Crystals of space group P6_3mc that contain fluorine: maximum atomic spin moment, formation energy and lattice parameter a

Below are 12 crystals of space group P6_3mc that contain fluorine with their maximum atomic spin moment, formation energy and lattice parameter a. The values come from PBE+U calculations run in VASP 6.6.1. Unlike the other columns, the mean atomic mass needs no calculation. The formula fixes it.

\begin{tabular}{lrrrr}
\hline
crystal & max. spin moment of an atom (μB) & formation energy (eV/atom) & a (Å) & mean atomic mass (u) \\
\hline
K2MnF6 & 2.97 & -2.911 & 5.836 & 27.46 \\
RbKCrF6 & 2.00 & -2.972 & 5.981 & 32.28 \\
Ni4OF6 & 1.85 & -1.877 & 7.123 & 33.16 \\
FeHg3OF6 & 4.30 & -1.683 & 8.025 & 71.60 \\
Mn3HgOF6 & 4.67 & -2.413 & 7.522 & 45.04 \\
KNaCrF6 & 2.00 & -2.900 & 5.755 & 25.34 \\
MnHg3OF6 & 4.64 & -1.813 & 7.862 & 71.52 \\
CsKCrF6 & 2.00 & -2.980 & 6.134 & 37.55 \\
Cs3VF8 & 0.00 & -2.964 & 8.967 & 50.14 \\
Rb3VF8 & 0.00 & -2.960 & 8.577 & 38.28 \\
Cr3AgF10 & 2.93 & -2.551 & 7.000 & 32.42 \\
KV3F10 & 1.90 & -3.050 & 7.139 & 27.28 \\
\hline
\end{tabular}

There is a broad trend in the table. A higher mean atomic mass tends to go with a larger lattice parameter a, though not in every case. Compare CsKCrF6 with KV3F10. With 37.55 u against 27.28 u, CsKCrF6 has the higher mean atomic mass. Its lattice parameter a, however, is smaller, at 6.134 Å against 7.139 Å. The mean atomic mass alone does not settle the lattice parameter a. K2MnF6 and KV3F10 are close in mean atomic mass (27.46 u, 27.28 u) yet differ clearly in lattice parameter a (5.836 Å, 7.139 Å).